The following table covers 11 films that contain oxygen and gives their ionisation energy and minimum direct gap as calculated with revTPSS in VASP. We relax all structures with PBEsol before these calculations.

```
crystal         crystal structure    film  ionisation energy (eV)  minimum direct gap (eV)
TiSiO4(100)                  Cmmm  15.6 Å                     7.5                    1.072
CaSb2O6(11-20)              P-31m  10.5 Å                     7.2                    2.061
TaNbO5(100)                Pmn2_1   9.6 Å                     6.2                    2.232
GeO2(0001)                 P3_121   5.7 Å                     8.2                    2.402
TiO2(100)                    Pbcn   9.1 Å                     7.8                    2.553
BaZnSO(100)                  Cmcm   3.9 Å                     4.8                    2.901
MgSnO3(0001)                  R-3  18.8 Å                     6.1                    3.112
GaHO2(010)                   Pnma   6.0 Å                     7.4                    3.160
LiNbO3(11-20)                 R3c  10.3 Å                     6.9                    3.186
HfO2(100)                  Pca2_1  10.4 Å                     7.2                    4.376
YTaO4(010)                 P2_1/c   4.9 Å                     7.6                    4.540
```

We see no clear trend linking the minimum direct gap to the ionisation energy in these data. YTaO4(010) tops the table in minimum direct gap with 4.540 eV. TiSiO4(100) sits at the bottom with 1.072 eV.